Transverse speed of sound and elastic constant C44 for a set of crystals of two elements

Listed below are the transverse speed of sound and elastic constant C44 of 16 crystals of two elements, as calculated in VASP with TPSS. The mean atomic mass requires no calculation. It is obtained from the formula of each crystal.

```
crystal,mean atomic mass (u),transverse speed of sound (km/s),C44 (GPa)
AlN (zinc blende),20.5,6.13,183.0
AlP (zinc blende),29.0,4.56,62.9
GaP (zinc blende),50.3,3.60,67.6
AlAs (zinc blende),51.0,3.35,53.1
GaAs (zinc blende),72.3,2.85,52.8
AlSb (zinc blende),74.4,2.68,37.6
InP (zinc blende),72.9,2.59,41.2
NaCl (rock salt),29.2,2.55,11.8
SnSe (rock salt),98.8,2.20,16.4
InAs (zinc blende),94.9,2.15,33.3
SnTe (rock salt),123.2,2.10,15.4
NaBr (rock salt),51.4,1.89,9.4
BaCl2 (fluorite),69.4,1.89,10.2
CdSe (zinc blende),95.7,1.66,21.5
KI (rock salt),83.0,1.35,3.6
BaI2 (fluorite),130.4,1.30,5.1
```

On the whole, the elastic constant C44 is higher where the transverse speed of sound is higher. NaCl departs from this tendency: its transverse speed of sound is higher than that of CdSe (2.55 km/s against 1.66 km/s), yet its elastic constant C44 is lower (11.8 GPa against 21.5 GPa). The elastic constant C44 decreases monotonically along AlN 183.0 GPa, AlP 62.9 GPa, AlAs 53.1 GPa, AlSb 37.6 GPa, a series in which one element descends a group of the periodic table.